Below, 9 crystals of three elements are compared by their Drude plasma energy, product of resistivity and mean free path and density of states near the Fermi level, each calculated with r2SCAN+rVV10 as implemented in the unnamed plane-wave code. The crystal structures had been relaxed beforehand with PBEsol.

| crystal | structure | Drude plasma energy (eV) | resistivity × mean free path (×10⁻¹⁶ Ω m²) | DOS within 0.2 eV of the Fermi level (states/eV per atom) |
|---|---|---|---|---|
| LaAu2B2 | I4/mmm | 4.84 | 15.0 | 0.296 |
| Al3AsN2 | P3m1 | 4.36 | 19.0 | 0.191 |
| LaMo2B2 | I4/mmm | 4.10 | 21.9 | 0.244 |
| LaCo2B2 | I4/mmm | 3.94 | 14.3 | 0.399 |
| CdNi3N | Pm-3m | 3.57 | 13.8 | 0.577 |
| MgNi3C | Pm-3m | 3.47 | 10.9 | 0.844 |
| InNi3N | Pm-3m | 3.06 | 20.5 | 0.314 |
| Ga3AsN2 | P3m1 | 2.68 | 48.9 | 0.114 |
| In3AsN2 | P3m1 | 2.31 | 53.4 | 0.145 |

In this set the density of states near the Fermi level and the product of resistivity and mean free path pull in opposite directions: where the density of states near the Fermi level is higher, the product of resistivity and mean free path is mostly smaller. Not every crystal follows this pattern. Compare LaMo2B2 and Al3AsN2, whose density of states near the Fermi level values are 0.244 states/eV per atom and 0.191 states/eV per atom, respectively. Although the density of states near the Fermi level of LaMo2B2 is higher, its product of resistivity and mean free path (21.9 ×10⁻¹⁶ Ω m²) is larger than that of Al3AsN2 (19.0 ×10⁻¹⁶ Ω m²). Splitting the table helps here: the 3 crystals that contain nickel average 0.578 states/eV per atom in density of states near the Fermi level, the remaining ones 0.232 states/eV per atom.